For 10 crystals that contain tantalum, we calculated Young's modulus, longitudinal speed of sound, transverse speed of sound and Poisson's ratio with PBEsol as implemented in VASP 6.6.1, and the results are collected below.

| crystal | Young's modulus (GPa) | longitudinal speed of sound (km/s) | transverse speed of sound (km/s) | Poisson's ratio |
|---|---|---|---|---|
| TaNbW2 (P4/mmm) | 228.1 | 4.798 | 2.284 | 0.353 |
| TaMoN2 (P3m1) | 151.1 | 5.691 | 2.287 | 0.404 |
| ScTaPb2O6 (Amm2) | 139.6 | 4.629 | 2.439 | 0.308 |
| LuScTa2O8 (P2) | 172.9 | 5.502 | 2.813 | 0.323 |
| TaNbV2O10 (Pm) | 129.4 | 6.563 | 3.116 | 0.355 |
| TaCoIrRu (Pmmm) | 416.1 | 5.695 | 3.163 | 0.277 |
| Ta2NbVC2 (P3m1) | 315.7 | 6.050 | 3.290 | 0.290 |
| Ta2W3CN4 (P-6m2) | 467.0 | 6.275 | 3.404 | 0.292 |
| TaNb3P4 (C2) | 303.2 | 6.873 | 3.932 | 0.257 |
| TaNb2CN2 (P-6m2) | 503.8 | 7.580 | 4.418 | 0.243 |

Of all entries, TaNb2CN2 has the highest longitudinal speed of sound, at 7.580 km/s, and ScTaPb2O6 the lowest, at 4.629 km/s. As a rule, crystals with a higher longitudinal speed of sound here also have a higher transverse speed of sound, though not every pair follows it. The tendency does not hold for TaNbV2O10 compared with Ta2NbVC2. Although the longitudinal speed of sound of TaNbV2O10 is higher, at 6.563 km/s against 6.050 km/s, its transverse speed of sound of 3.116 km/s is lower than the 3.290 km/s of Ta2NbVC2. Although TaMoN2 and TaCoIrRu share nearly the same longitudinal speed of sound, 5.691 km/s and 5.695 km/s, their transverse speeds of sound of 2.287 km/s and 3.163 km/s are clearly different. Averaged over the 3 crystals that contain carbon, the longitudinal speed of sound is 6.635 km/s, compared with 5.679 km/s for the rest.